### Table of distance to the site's neighbours and change in volume per atom for point defects in crystals that contain tin

The following table holds the distance to the site's neighbours and change in volume per atom of 9 point defects in crystals that contain tin. The values come from calculations in UPET with PET-MAD-S 1.6.

```
crystal      crystal structure                      defect  mean distance to neighbours (Å)  change in volume (%)
Si3Ge4Sn                  Pmm2   B-doped, cell of 32 atoms                            2.142                -2.735
Si2Ge3Sn2C                Pmm2                      25% Ga                            2.143                -3.329
Si4Ge7Sn                  P3m1   P-doped, cell of 36 atoms                            2.440                 0.164
Si3Ge2Sn2C3                R3m                      25% In                            2.613                 1.849
Cu5AuSn6                 P-3m1                    5.56% In                            2.777                -0.142
Sn4As3                    R-3m                     8.33% P                            2.816                -0.656
Cu3Sn                 P6_3/mmc                    16.7% Pb                            2.818                 1.522
In3Au2Sn                   R3m  Cd-doped, cell of 24 atoms                            2.868                -0.878
SnPb5Te4S2                  Pm  Bi-doped, cell of 24 atoms                            3.112                -1.104
```

The change in volume per atom ranges from -3.329 % for Si2Ge3Sn2C with 25% Ga to 1.849 % for Si3Ge2Sn2C3 with 25% In. No consistent trend connects the distance to the site's neighbours with the change in volume per atom here. The distance to the site's neighbours of Sn4As3 with 8.33% P, 2.816 Å, is close to that of Cu3Sn with 16.7% Pb, 2.818 Å. Their changes in volume per atom differ clearly: -0.656 % against 1.522 %.